The table holds calculated work function and maximum atomic spin moment. It covers 17 films that contain phosphorus. The method is PBEsol, and the program is Quantum ESPRESSO.

\begin{tabular}{lrrrr}
\hline
crystal & crystal structure & film & work function (eV) & max. spin moment of an atom (μB) \\
\hline
Mn2AsP(010) & Pmc2\_1 & 17.7 Å & 3.784 & 2.7 \\
BaMn2P2(101) & – & 7 Å, P at the surface & 3.959 & 2.6 \\
VNiP(110) & half-Heusler & 9.5 Å & 4.585 & 1.4 \\
Fe2Ni2AsP(11-20) & R-3m & 5.6 Å & 4.568 & 2.0 \\
CrPdSbP(10-10) & – & 7 Å, P at the surface & 4.924 & 2.5 \\
SrCo2P2(101) & I4/mmm & 7.1 Å & 4.239 & 0.0 \\
Mn4BP3(100) & – & 10 Å, B at the surface & 5.008 & 1.8 \\
CaCoNiP2(100) & I-4m2 & 3.8 Å & 3.944 & 0.0 \\
Mn3BP2(100) & – & 8 Å, B at the surface & 4.989 & 1.9 \\
Ca3Co6As4P2(101) & – & 11 Å, P at the surface & 4.661 & 0.2 \\
V2PSe(11-20) & – & 7 Å, P at the surface & 4.912 & 1.3 \\
CaCo2P2(100) & I4/mmm & 7.6 Å & 4.156 & 0.0 \\
Fe5B3P2(001) & – & 7 Å, P at the surface & 4.986 & 1.4 \\
BaMn2SbP(101) & – & 7 Å, Sb at the surface & 4.302 & 2.8 \\
Cs2TiPCl(11-20) & P-6m2 & 8.5 Å & 1.971 & 0.5 \\
Mn4P3Te(100) & – & 10 Å, Te at the surface & 4.508 & 2.6 \\
Mn3P2Te(100) & – & 8 Å, Te at the surface & 4.501 & 2.6 \\
\hline
\end{tabular}

The mean maximum atomic spin moment is 0.1 μB for the 4 crystals that contain cobalt. For the remaining crystals it is 2.0 μB. The maximum atomic spin moments and the work functions in this table are not clearly related.